## Formation energy, mean nearest-neighbour distance and band gap computed for crystals of space group Amm2 that contain oxygen

For 13 crystals of space group Amm2 that contain oxygen, the formation energy, mean nearest-neighbour distance and band gap were calculated with PBEsol in the unnamed plane-wave code and are given in the table. Values of the mean atomic mass derive from the formula rather than from the calculations.

| crystal | formation energy (eV/atom) | mean atomic mass (u) | mean nearest-neighbour distance (Å) | band gap (eV) |
|---|---|---|---|---|
| Ba3ZrTi2O9 | −3.267 | 49.5 | 2.136 | 2.13 |
| Mg5ZnO6 | −2.489 | 23.6 | 2.010 | 2.08 |
| Ca5ZnO6 | −2.662 | 30.1 | 2.192 | 2.05 |
| Hf3Ge3N4O6 | −1.725 | 56.6 | 1.953 | 1.03 |
| Li12Bi4SO11 | −1.472 | 40.3 | 1.941 | 0.00 |
| CsNO | −0.299 | 54.3 | 1.867 | 0.00 |
| BaSrRu2O6 | −1.807 | 52.3 | 2.105 | 0.00 |
| K2TaBiO6 | −1.918 | 56.4 | 2.154 | 0.00 |
| ZnCd5O6 | −1.069 | 60.3 | 2.149 | 0.00 |
| IrWO5 | −1.443 | 65.2 | 1.886 | 0.00 |
| Ti5VO10 | −2.925 | 28.1 | 1.915 | 0.00 |
| Ti5NbO10 | −2.903 | 30.8 | 1.929 | 0.00 |
| Ti5TaO10 | −2.914 | 36.3 | 1.926 | 0.00 |

A tendency is seen for the formation energy to be higher in crystals whose mean atomic mass is higher. An exception is Ba3ZrTi2O9: its mean atomic mass is higher than that of Mg5ZnO6 (49.5 u against 23.6 u), yet its formation energy is lower (−3.267 eV/atom against −2.489 eV/atom). The mean formation energy is −3.002 eV/atom for the 4 crystals that contain titanium and −1.654 eV/atom for all others in the table. The series Ti5VO10 −2.925 eV/atom, Ti5NbO10 −2.903 eV/atom, Ti5TaO10 −2.914 eV/atom follows one element down its group, yet the formation energy does not move in one direction. The highest formation energy in the table is found for CsNO (−0.299 eV/atom), the lowest for Ba3ZrTi2O9 (−3.267 eV/atom).